# Calculated mean nearest-neighbour distance and lattice parameter c for crystals with the wurtzite structure

For 11 crystals with the wurtzite structure, mean nearest-neighbour distance and lattice parameter c were calculated with r2SCAN+D3(BJ) using VASP. The results are given below.

| crystal | mean nearest-neighbour distance (Å) | c (Å) |
|---|---|---|
| CuS | 2.2172 | 6.189 |
| GaSb | 2.6383 | 7.095 |
| InN | 2.1570 | 5.709 |
| CuCl | 2.2808 | 6.252 |
| HgS | 2.5556 | 6.821 |
| MgTe | 2.7797 | 7.406 |
| CdS | 2.5352 | 6.745 |
| AsS | 2.2202 | 5.123 |
| CuSe | 2.3343 | 6.557 |
| AlSb | 2.6622 | 7.150 |
| BN | 1.5587 | 4.202 |

In general, where the mean nearest-neighbour distance is larger, the lattice parameter c is larger too. Compare AsS (mean nearest-neighbour distance 2.2202 Å, lattice parameter c 5.123 Å) with CuS (mean nearest-neighbour distance 2.2172 Å, lattice parameter c 6.189 Å). Here the crystal with the larger mean nearest-neighbour distance has the smaller lattice parameter c. The largest lattice parameter c in the table belongs to MgTe (7.406 Å), the smallest to BN (4.202 Å).